Crystals that contain zinc compared by Young's modulus, isotopically pure lattice thermal conductivity at 300 K and bulk modulus

The table below holds calculated values of Young's modulus, isotopically pure lattice thermal conductivity at 300 K and bulk modulus for 10 crystals that contain zinc. All of them come from PET-OMat-S+D3(BJ) runs in UPET.

| crystal | structure | Young's modulus (GPa) | lattice thermal conductivity at 300 K, single isotopes (W/(m K)) | bulk modulus (GPa) |
|---|---|---|---|---|
| Zn2TeS | P3m1 | 59.9 | 7.5 | 59.4 |
| Zn2TeSe | I-42d | 62.5 | 10.4 | 54.7 |
| Zn3CdO4 | P-4m2 | 82.7 | 15.9 | 124.1 |
| Zn3CdO4 | Pmm2 | 90.8 | 16.9 | 123.7 |
| Zn2BeSe2S | Imm2 | 91.0 | 15.2 | 72.7 |
| Zn2BeS3 | P3m1 | 100.4 | 23.6 | 81.6 |
| ZnO | zinc blende | 106.5 | 60.5 | 135.2 |
| ZnO | wurtzite | 117.7 | 52.4 | 135.7 |
| ZnSiN2 | R-3m | 251.5 | 13.3 | 257.7 |
| Mg4ZnO5 | I4/mmm | 276.4 | 20.4 | 165.8 |

Crystals with a higher bulk modulus mostly have a higher Young's modulus as well. Compare Zn3CdO4 (P-4m2) with Zn2BeSe2S: Zn3CdO4 (P-4m2) has the higher bulk modulus (124.1 GPa versus 72.7 GPa) but the lower Young's modulus (82.7 GPa versus 91.0 GPa).